Using VASP at the PBE level, I obtained the densities of 10 crystals of space group Cmmm that contain carbon, as listed below. The mean atomic mass is not a result of my calculations. It follows directly from the formula.

| crystal | mean atomic mass (u) | density (g/cm³) |
|---|---|---|
| WC | 97.9 | 13.79 |
| TaWC2 | 97.2 | 11.33 |
| Be3OsC2 | 40.2 | 8.22 |
| PbC | 109.6 | 7.04 |
| Zr3C2 | 59.5 | 5.00 |
| Y3C2 | 58.1 | 4.65 |
| Sn3C5 | 52.0 | 4.00 |
| Si3C | 24.1 | 3.26 |
| AlC | 19.5 | 2.93 |
| NaBe6C3 | 11.3 | 1.18 |

The density ranges from 1.18 g/cm³ for NaBe6C3 up to 13.79 g/cm³ for WC. In most cases, the crystal with the higher mean atomic mass also has the higher density. The tendency does not hold for PbC and TaWC2: although the mean atomic mass of PbC (109.6 u) is higher than that of TaWC2 (97.2 u), the density of PbC (7.04 g/cm³) is lower than that of TaWC2 (11.33 g/cm³). I find PbC less dense than TaWC2 despite its heavier atoms. This follows from the room each atom occupies, 25.87 Å³ in PbC against 14.25 Å³ in TaWC2. A further exception is Zr3C2 against Be3OsC2: Zr3C2 has the higher mean atomic mass (59.5 u versus 40.2 u), but its density is lower, at 5.00 g/cm³ compared with 8.22 g/cm³. More room per atom makes Zr3C2 the less dense crystal, even with its heavier atoms: the volume per atom is 19.77 Å³ for Zr3C2 and 8.12 Å³ for Be3OsC2.